## Crystals of space group P3m1 that contain carbon: computed band gap and formation energy

The following band gap and formation energy of 7 crystals of space group P3m1 that contain carbon were calculated with Quantum ESPRESSO 7.5 at the LDA level. Mean atomic masses are taken from the formulas, not from the calculations.

```
crystal    band gap (eV)  mean atomic mass (u)  formation energy (eV/atom)
Ta2GeSnC2           0.00                    96                       0.400
Si4Ge3C             0.00                    43                       0.279
NbSi2C3             0.00                    31                       0.025
HfSi2C3             0.46                    45                      -0.073
ZrSi7C8             0.91                    24                      -0.173
HfSi7C8             1.05                    29                      -0.186
TiSi7C8             0.96                    21                      -0.225
```

In TiSi7C8 0.96 eV, ZrSi7C8 0.91 eV, HfSi7C8 1.05 eV, one element moves down its group, and the band gap rises at some steps and falls at others. A larger band gap generally goes with a lower formation energy across these crystals. Compare HfSi7C8 with TiSi7C8: the band gap is 1.05 eV against 0.96 eV, while the formation energy is -0.186 eV/atom against -0.225 eV/atom, so the formation energy of HfSi7C8 is higher despite its larger band gap.